Results for crystals that contain fluorine: density, effective electron mass and volume per atom

We calculated the density, effective electron mass and volume per atom of 7 crystals that contain fluorine with LDA in the unnamed plane-wave code and give the results in the table.

| crystal | density (g/cm³) | electron mass (mₑ) | volume per atom (Å³) |
|---|---|---|---|
| KCdF3 (cubic perovskite) | 4.342 | 0.44 | 15.949 |
| HfTl4SnF12 (P-3m1) | 7.949 | 0.69 | 15.584 |
| Tl4GeSnF12 (P-3m1) | 7.615 | 0.62 | 14.984 |
| CaSiF6 (Fm-3m) | 2.599 | 0.63 | 14.549 |
| Ga2In2N3F3 (R3) | 5.913 | 0.17 | 13.146 |
| CaF2 (fluorite) | 3.433 | 0.55 | 12.589 |
| H4NF (P6_3mc) | 1.071 | 0.62 | 9.573 |

No crystal here has an effective electron mass above that of HfTl4SnF12, which is 0.69 mₑ, and none has one below that of Ga2In2N3F3, which is 0.17 mₑ. In this table the volume per atom and the effective electron mass show no clear relation. Densities calculated with LDA are usually slightly too high, because the volumes come out slightly smaller than measured. Calculations of this kind do not show whether all of these crystals can be made. Some of them exist only on paper.